### A table of films that contain beryllium with band gap, mean nearest-neighbour distance, ionisation energy and surface energy

We ran PBEsol in GPAW on 8 films that contain beryllium. What came out is the band gap, mean nearest-neighbour distance, ionisation energy and surface energy you see in the table.

```
crystal          crystal structure    film  band gap (eV)  mean nearest-neighbour distance (Å)  ionisation energy (eV)  surface energy (J/m²)
BeS(10-10)                wurtzite  17.7 Å          3.306                                2.068                     6.3                  0.685
BeSe(110)              zinc blende   3.6 Å          3.332                                2.134                     6.3                  0.491
Zn2BeSeS2(010)                Imm2  22.2 Å          2.568                                2.189                     5.8                  0.564
ZnBeTeS(010)                    Cm   5.8 Å          1.577                                2.217                     5.7                  0.404
BeGeAsP(11-20)                 R3m   7.5 Å          0.259                                2.219                     5.1                  0.890
BeGeAs2(11-20)                 R3m   7.6 Å          0.205                                2.271                     5.0                  0.836
CaBe2As2(11-20)              P-3m1   7.7 Å          1.285                                2.363                     4.1                  0.764
LiBeAs(100)                 P4/nmm   3.7 Å          1.415                                2.293                     3.9                  0.664
```

Which crystal has the largest band gap? That's BeSe(110), at 3.332 eV. The smallest belongs to BeGeAs2(11-20), at 0.205 eV. The band gap and the mean nearest-neighbour distance mostly pull in opposite directions. The crystals with the larger band gap tend to have the smaller mean nearest-neighbour distance.

The trend isn't perfect. Compare CaBe2As2(11-20) with BeGeAs2(11-20). Band gap: 1.285 eV and 0.205 eV. Mean nearest-neighbour distance: 2.363 Å and 2.271 Å. So CaBe2As2(11-20) has the larger band gap, but its mean nearest-neighbour distance is larger. Average the band gap over the 4 crystals that contain arsenic. You get 0.791 eV. Over the rest, 2.696 eV.